**Crystals of space group P3m1 that contain selenium: calculated band gaps**

For 14 crystals of space group P3m1 that contain selenium, the band gaps were calculated with PBE+D3(BJ) in Quantum ESPRESSO 7.5. The values are collected in the following table. The crystal structures used in these calculations had previously been relaxed with PBE. The mean atomic mass in the table is not a calculated result but follows directly from the chemical formula.

| crystal | mean atomic mass (u) | band gap (eV) |
|---|---|---|
| Cd3HgTe2Se2 | 119 | 0.00 |
| Hg2TeSe | 152 | 0.00 |
| ZnCdSeS | 72 | 0.57 |
| Hg2SeS | 128 | 0.00 |
| Zn2Cd2SeS3 | 66 | 0.63 |
| BeCdSeS | 58 | 1.01 |
| MgZnSe2 | 62 | 1.55 |
| Zn4TeSe2S | 72 | 0.38 |
| ZnHgSe2 | 106 | 0.00 |
| Zn2TeSe | 84 | 0.44 |
| CdHgSeS | 106 | 0.00 |
| Zn2CdSe3 | 80 | 0.69 |
| ZnCd3Te2Se2 | 102 | 0.24 |
| Hg4TeSe2S | 140 | 0.00 |

Of the crystals in the table, 6 contain mercury. Their mean band gap is 0.00 eV, against 0.69 eV for the others. In general, a higher mean atomic mass goes with a smaller band gap, although the trend is not strict. The trend does not hold for Zn2CdSe3 and ZnCdSeS. Although the mean atomic mass of Zn2CdSe3 is higher, at 80 u compared with 72 u, its band gap is larger: 0.69 eV against 0.57 eV. As is usual for PBE+D3(BJ), the calculated band gaps tend to be smaller than measured values.